The table holds minimum direct gap and density for 10 crystals that contain sulfur. The values come from r2SCAN+D3(BJ) calculations run in the unnamed plane-wave code.

```
crystal,minimum direct gap (eV),density (g/cm³)
H9C12S2NO (P2_1/c),2.86,1.532
CS2 (rutile),3.17,1.565
H2C5S2N2 (P2_1/c),1.70,1.814
GaS (P6_3mc),2.26,3.924
ZnGa2S4 (R-3m),1.71,3.934
Sc4Se2SO3 (C2),1.54,4.197
GaInS3 (R-3),1.33,4.683
ZrHf2Se4S2 (Cm),1.60,6.251
HfS2 (Pa-3),0.97,6.584
W2Se3S (P3m1),1.33,8.883
```

Crystals with a higher density mostly have a smaller minimum direct gap. Compare CS2 with H9C12S2NO: density 1.565 g/cm³ against 1.532 g/cm³, minimum direct gap 3.17 eV against 2.86 eV. The density of CS2 is higher, yet its minimum direct gap is larger.

Averaged over the 3 crystals that contain carbon, the density is 1.637 g/cm³. For the remaining crystals it is 5.494 g/cm³. Density ranges from 1.532 g/cm³ for H9C12S2NO to 8.883 g/cm³ for W2Se3S.